# Films with (001) faces that contain oxygen: surface energy and mean nearest-neighbour distance

Here I have collected surface energy and mean nearest-neighbour distance for 14 films with (001) faces that contain oxygen. All values were calculated with rigid-ion Morse, using LAMMPS 22 Jul 2025.

\begin{tabular}{lrrrr}
\hline
crystal & crystal structure & film & surface energy (J/m²) & mean nearest-neighbour distance (Å) \\
\hline
BaO(001) & rock salt & 8.4 Å & 0.576 & 2.7506 \\
SrZrO3(001) & Pnma & 11.5 Å & 1.861 & 2.1625 \\
NiO(001) & rock salt & 12.6 Å & 1.110 & 2.0903 \\
Mg4ZnO5(001) & Immm & 14.9 Å & 2.036 & 2.0779 \\
ZrO2(001) & P2\_1/c & 7.8 Å & 2.505 & 2.0518 \\
Mg2ZnO3(001) & C2/m & 11.3 Å & 1.583 & 2.0413 \\
SnO2(001) & Pa-3 & 5.2 Å & 2.149 & 1.9666 \\
Li2O(001) & Pnma & 11.7 Å & 0.838 & 1.9571 \\
ZrTiO4(001) & C2/m & 13.0 Å & 1.063 & 1.9188 \\
TiO2(001) & P4\_2/mnm & 7.4 Å & 2.251 & 1.8482 \\
MgGeO3(001) & C2/m & 11.8 Å & 1.127 & 1.8337 \\
GeSnO4(001) & I4\_1/a & 10.9 Å & 0.816 & 1.8206 \\
ZrGeO4(001) & I4\_1/a & 13.2 Å & 1.472 & 1.8084 \\
Al2O3(001) & C2/m & 21.9 Å & 2.474 & 1.7284 \\
\hline
\end{tabular}

Mean nearest-neighbour distance and surface energy do not appear to be connected in any clear way here.